This table contains 7 crystals that contain aluminium. Their volume per atom and formation energy were computed in SevenNet with SevenNet-l3i5. Unlike the other columns, the mean atomic mass follows directly from the formula.

```
crystal              volume per atom (Å³)  mean atomic mass (u)  formation energy (eV/atom)
AlIn3As4 (P-43m)                   28.040                 83.89                      -0.297
AlRu (WC type)                     14.292                 64.03                      -0.497
TiAl2Ag (P3m1)                     17.051                 52.43                      -0.105
Al2Ga3InN6 (Pm)                    12.033                 38.50                      -0.674
Al3Pt2 (R-3m)                      15.523                 94.22                      -0.408
Al3GaIn4O12 (R3)                   10.797                 40.10                      -2.088
ScZr2Hf2AlN2 (P3m1)                16.841                 79.92                      -1.040
```

The highest formation energy in the table is found for TiAl2Ag (-0.105 eV/atom), the lowest for Al3GaIn4O12 (-2.088 eV/atom). Crystals with a higher formation energy tend to have a larger volume per atom as well. One exception is given by AlRu, whose formation energy (-0.497 eV/atom) is higher than that of ScZr2Hf2AlN2 (-1.040 eV/atom) while its volume per atom (14.292 Å³) is smaller than that of ScZr2Hf2AlN2 (16.841 Å³).